# Computed minimum direct gap and electron affinity of sheets that contain selenium

Below are 9 sheets that contain selenium. For each, the minimum direct gap and electron affinity were calculated with MS2, using GPAW 26.7.0. The structures used here come from an earlier relaxation with PBE+D3(BJ).

| crystal | form | minimum direct gap (eV) | electron affinity (eV) |
|---|---|---|---|
| ScBi2SbTe4Se2 | 2 layers | 1.1 | 4.5 |
| ZrSe2 | 2 layers | 1.3 | 5.3 |
| InSe | 2 layers | 1.4 | 4.4 |
| MoSe2 | 2 layers | 1.5 | 4.1 |
| Ga3Te2Se | 2 layers | 1.6 | 3.7 |
| PtSe2 | single layer | 1.7 | 4.3 |
| WSeS | 4 layers | 1.8 | 3.7 |
| GaSe | single layer | 2.6 | 3.6 |
| Al2SeS | 2 layers | 2.9 | 4.1 |

At the top of the range lies ZrSe2, with an electron affinity of 5.3 eV. At the bottom lies GaSe, with 3.6 eV. The electron affinity and the minimum direct gap tend to move in opposite directions. Where the electron affinity is larger, the minimum direct gap is mostly smaller. Al2SeS is an exception. Its electron affinity is larger than that of Ga3Te2Se (4.1 eV against 3.7 eV). Yet its minimum direct gap, 2.9 eV, is larger than that of Ga3Te2Se, 1.6 eV.